Listed here are 7 crystals of space group Cc that contain sulfur together with their formation energies. The values come from PBEsol calculations run in Quantum ESPRESSO 7.5. The mean atomic mass in the table follows from the chemical formula alone.

| crystal | formation energy (eV/atom) | mean atomic mass (u) |
|---|---|---|
| Hg2SeS | -0.18 | 128 |
| Cu2SnS3 | -0.37 | 57 |
| MgAg2GeTeS3 | -0.44 | 67 |
| AlAuS3 | -0.44 | 64 |
| InCuSeS | -0.46 | 72 |
| AlCuSeS | -0.71 | 50 |
| Li2CS2O | -0.96 | 18 |

On the whole, the mean atomic mass and the formation energy rise together: a higher mean atomic mass mostly goes with a higher formation energy. For InCuSeS and Cu2SnS3, the relation is reversed. The mean atomic mass of InCuSeS is higher (72 u against 57 u), but its formation energy is lower (-0.46 eV/atom against -0.37 eV/atom). Among these crystals, Hg2SeS has the highest formation energy (-0.18 eV/atom) and Li2CS2O the lowest (-0.96 eV/atom). The calculations do not settle whether these crystals can all be made, and some are purely hypothetical.